I used SevenNet 0.13.0 with SevenNet-0+D3(BJ) to calculate the shear modulus, minimum optical phonon frequency and density of 8 crystals that contain molybdenum, and the table lists the results.

```
crystal    structure  shear modulus (GPa)  min. optical phonon at Γ (cm⁻¹)  density (g/cm³)
CrMoS4         P-6m2                   27                             34.9              4.7
WMo3S8          Pmm2                   33                             29.6              5.9
Mo2TeS3         Imm2                   17                             13.0              5.9
WMo3Se2S6       Imm2                   27                             24.7              6.4
Mo2TeSeS2         Pm                   16                             13.2              6.4
Mo4TeSe7          Pm                   17                             16.0              7.1
Mo4Te3Se5         Pm                   17                             16.9              7.3
MoTeSe         P-6m2                   18                             16.9              7.6
```

Crystals with a higher shear modulus mostly have a higher minimum optical phonon frequency as well. Compared with CrMoS4, WMo3S8 has a higher shear modulus, 33 GPa against 27 GPa. Its minimum optical phonon frequency, however, is lower: 29.6 cm⁻¹ for WMo3S8 and 34.9 cm⁻¹ for CrMoS4. Taking the 5 crystals that contain tellurium as a group, I obtain a mean minimum optical phonon frequency of 15.2 cm⁻¹, against 29.7 cm⁻¹ for all other entries. The minimum optical phonon frequency ranges from 13.0 cm⁻¹ for Mo2TeS3 to 34.9 cm⁻¹ for CrMoS4.